## Ionisation energy, electron affinity and minimum direct gap for a set of films that contain tin

The following table contains calculated values of the ionisation energy, electron affinity and minimum direct gap for 14 films that contain tin. The calculations were carried out in GPAW with HSE06@PBE. Prior to these calculations, all structures were relaxed with r2SCAN.

| crystal | crystal structure | film | ionisation energy (eV) | electron affinity (eV) | minimum direct gap (eV) |
|---|---|---|---|---|---|
| HfSnO4(100) | Cmmm | 6.7 Å | 8.9 | 5.5 | 3.50 |
| Si5Sn(010) | Imm2 | 5.9 Å, H-capped | 4.6 | 2.9 | 1.75 |
| Si3Sn(100) | Pmn2_1 | 8.1 Å, H-capped | 5.0 | 3.3 | 1.74 |
| Si3Ge2Sn(11-20) | P3m1 | 8.1 Å, H-capped | 4.9 | 3.1 | 1.80 |
| SiGe2Sn(110) | I-42d | 6.3 Å, H-capped | 5.0 | 3.0 | 2.03 |
| SnS2(001) | Fd-3m | 5.3 Å | 6.6 | 4.4 | 2.23 |
| MgSnAs2(110) | I-42d | 10.8 Å | 5.5 | 4.1 | 1.58 |
| ZnSn2O3(100) | C2/m | 4.4 Å | 5.2 | 3.6 | 1.71 |
| SnPbTeSe(11-20) | R3m | 4.4 Å | 5.0 | 3.3 | 1.76 |
| PtSnSe(001) | P2_13 | 12.7 Å | 5.5 | 4.6 | 0.95 |
| SrSnS2(010) | P2_1/c | 17.5 Å | 4.2 | 2.1 | 2.21 |
| BaSnS2(010) | P2_1/c | 6.0 Å | 4.4 | 1.6 | 2.82 |
| Si2SnN4(010) | P2_1/m | 6.1 Å | 6.7 | 4.9 | 1.82 |
| Cs2SnCl6(110) | Fm-3m | 3.7 Å | 8.0 | 3.5 | 4.52 |

As a rule, the crystals with the larger electron affinity are also those with the higher ionisation energy. This does not hold for PtSnSe(001) and Cs2SnCl6(110). The electron affinity of PtSnSe(001) is larger (4.6 eV against 3.5 eV), but its ionisation energy is lower (5.5 eV against 8.0 eV). The mean electron affinity is 2.7 eV among the 3 crystals that contain sulfur and 3.8 eV among those that do not.